In this section we turn to 11 crystals of space group Pnma, whose densities of states near the Fermi level were calculated with LAK using VASP 6.6.1 and are set out in the table below. It should be said that the structures were not relaxed in these calculations but had been relaxed beforehand with r2SCAN. Unlike the other columns, the mean atomic mass requires no calculation of this kind, since it is fixed by the formula alone.

| crystal | DOS within 0.2 eV of the Fermi level (states/eV per atom) | mean atomic mass (u) |
|---|---|---|
| VS | 0.841 | 41.50 |
| NiGe | 0.297 | 65.66 |
| ZrTe | 0.384 | 109.41 |
| IrC | 0.257 | 102.12 |
| ZrSi | 0.229 | 59.65 |
| IrSi | 0.343 | 110.15 |
| VSi | 0.722 | 39.51 |
| PdGe | 0.225 | 89.53 |
| HfSi | 0.196 | 103.29 |
| AlIr | 0.427 | 109.60 |
| TiSi | 0.258 | 37.98 |

Among these crystals the density of states near the Fermi level is highest for VS, at 0.841 states/eV per atom, and lowest for HfSi, at 0.196 states/eV per atom. In this table the mean atomic mass does not follow the density of states near the Fermi level in any evident manner. IrC, with a density of states near the Fermi level of 0.257 states/eV per atom, and TiSi, with 0.258 states/eV per atom, are hardly to be told apart by this measure, but their mean atomic masses, 102.12 u and 37.98 u, are clearly different.